**Results for crystals of space group P-6: formation energy, elastic constant C13 and Poisson's ratio**

Here are the formation energy, elastic constant C13 and Poisson's ratio I got for 10 crystals of space group P-6. All values were calculated in UPET with PET-OMat-S.

```
crystal      formation energy (eV/atom)  C13 (GPa)  Poisson's ratio
Pt6SiGe2                          -0.44     155.61            0.441
Pt6Si2Ge                          -0.54     156.56            0.405
Hf3Ge3N8                          -0.75      92.80            0.386
TaCrC2                             0.12     186.19            0.347
Ni6SiGe2                          -0.38     152.00            0.337
Ta3Co3SiGe2                       -0.43     170.61            0.316
Mg5Co9P7                          -0.58     112.97            0.311
TaVCN                             -0.58     150.28            0.296
Mn3Co3AsP2                        -0.52     108.39            0.285
Ti3Co3Si2Ge                       -0.73     133.78            0.281
```

Of all the crystals in the table, TaCrC2 came out with the highest formation energy, 0.12 eV/atom, while Hf3Ge3N8 came out with the lowest formation energy, -0.75 eV/atom. There was a general tendency for a higher formation energy to go with a higher elastic constant C13. This did not hold for Mn3Co3AsP2 compared with TaVCN. With a higher formation energy of -0.52 eV/atom against -0.58 eV/atom, Mn3Co3AsP2 still had a lower elastic constant C13, 108.39 GPa against 150.28 GPa.